# Work function and density of states near the Fermi level of films with (001) faces, calculated values

Calculations with optB88-vdW in SIESTA 5.4.2 supply the work function and density of states near the Fermi level of the 15 films with (001) faces shown below. All structures used here were first relaxed with PBEsol.

| crystal | crystal structure | film | work function (eV) | DOS within 0.2 eV of the Fermi level (states/eV per atom) |
|---|---|---|---|---|
| MnCo3Ru2(001) | – | 12 Å, Mn at the surface | 4.486 | 1.45 |
| FeCo4Ru(001) | – | 8 Å, Ru at the surface | 5.030 | 1.19 |
| Fe2CoPd(001) | Cmcm | 6.1 Å | 4.694 | 1.06 |
| FeNi2(001) | P2/m | 18.1 Å | 4.896 | 0.97 |
| FeB(001) | Pnma | 7.9 Å | 4.842 | 0.64 |
| HfNbN2(001) | Pmmn | 5.3 Å | 3.188 | 0.63 |
| CaZnAg(001) | C2/m | 10.6 Å | 2.315 | 0.57 |
| Ta2NbGe6(001) | C222 | 20.3 Å | 4.369 | 0.57 |
| FeTe2(001) | Pnnm | 9.6 Å | 4.614 | 0.52 |
| Ge3Sn4(001) | C2/m | 6.1 Å | 4.045 | 0.37 |
| Cu3Sn(001) | – | 10 Å, Sn at the surface | 4.404 | 0.36 |
| InCu6Sn(001) | – | 10 Å, In at the surface | 4.399 | 0.32 |
| Hf3BCN(001) | – | 14 Å, B at the surface | 4.611 | 0.32 |
| Hf3C2N(001) | – | 14 Å, C at the surface | 3.199 | 0.16 |
| SiP2(001) | Pa-3 | 8.5 Å | 5.129 | 0.07 |

Within this set of crystals, the work function shows no evident dependence on the density of states near the Fermi level. Of the crystals listed, 3 contain cobalt. Their mean density of states near the Fermi level is 1.23 states/eV per atom, compared with 0.46 states/eV per atom for the others.